We ran SG4 calculations in VASP for 16 crystals of three elements, and the table gives their volume per atom and density.

| crystal | structure | volume per atom (Å³) | density (g/cm³) |
|---|---|---|---|
| TaVB4 | Pmma | 8.43 | 9.03 |
| MgGeN2 | I-42d | 11.69 | 4.44 |
| Mg2GeO4 | I-42d | 12.03 | 3.65 |
| NbCo2Rh | P4/mmm | 12.48 | 10.43 |
| Al2PtRu | P4/mmm | 13.51 | 10.76 |
| TaCuIr2 | P4/mmm | 14.20 | 18.38 |
| Ti3Cu2Mo | P4/mmm | 14.55 | 6.97 |
| BaZrO3 | cubic perovskite | 14.62 | 6.28 |
| Ti3Rh2Mo | P4/mmm | 14.75 | 8.36 |
| Bi2SeO2 | I4/mmm | 18.10 | 9.71 |
| Cu2SnS3 | Imm2 | 19.46 | 4.86 |
| AlCuSe2 | Pmn2_1 | 21.37 | 4.83 |
| In2SeS | P4/nmm | 22.97 | 6.16 |
| InCuSe2 | I-42d | 24.06 | 5.80 |
| LaLuSe3 | Pnma | 26.28 | 6.96 |
| Bi3As5Te6 | Pm | 27.71 | 7.56 |

The density ranges from 3.65 g/cm³ for Mg2GeO4 up to 18.38 g/cm³ for TaCuIr2. Sorting the crystals by volume per atom leaves the densities without a clear trend. For reference, the density follows from the mean atomic mass and the volume per atom: divide the first by the second, with mass in u and volume in Å³, and multiply by 1.6605 to get g/cm³.